Table of mean nearest-neighbour distance, band gap and formation energy for crystals of four elements

The following table holds calculated values of the mean nearest-neighbour distance, band gap and formation energy for 10 crystals of four elements. The calculations were done with PBE+D3 in SIESTA. The mean atomic mass is listed for reference. It follows from the formula and is not a result of the calculations.

| crystal | structure | mean nearest-neighbour distance (Å) | mean atomic mass (u) | band gap (eV) | formation energy (eV/atom) |
|---|---|---|---|---|---|
| Ba2H3NO6 | P-62m | 1.384 | 32 | 2.5 | −1.6924 |
| ZnCdP2O6 | R3 | 1.700 | 34 | 1.4 | −1.5293 |
| InCuP2O6 | C2 | 1.707 | 34 | 0.2 | −1.4964 |
| CsRb6Na5O12 | Pmm2 | 2.100 | 40 | 1.5 | −1.1670 |
| CdBiBrO2 | P2_1/m | 2.331 | 87 | 2.6 | −1.2034 |
| In6Sb2As3P | P31m | 2.665 | 99 | 0.0 | −0.1984 |
| Ga2In3Sb3As2 | R3m | 2.687 | 100 | 0.0 | −0.1389 |
| MgZn2PbTe4 | P-4m2 | 2.739 | 109 | 1.0 | −0.3664 |
| Sb4Se3SI4 | Pm | 2.829 | 105 | 1.2 | −0.5449 |
| BiSbTe2Se | P2_1/m | 3.027 | 133 | 0.0 | −0.2667 |

The largest mean nearest-neighbour distance in the table is found for BiSbTe2Se (3.027 Å), and the smallest for Ba2H3NO6 (1.384 Å). A tendency can be seen for the mean nearest-neighbour distance to be larger where the mean atomic mass is higher. Against this tendency, MgZn2PbTe4 has a higher mean atomic mass than Sb4Se3SI4 (109 u against 105 u) and still a smaller mean nearest-neighbour distance (2.739 Å against 2.829 Å).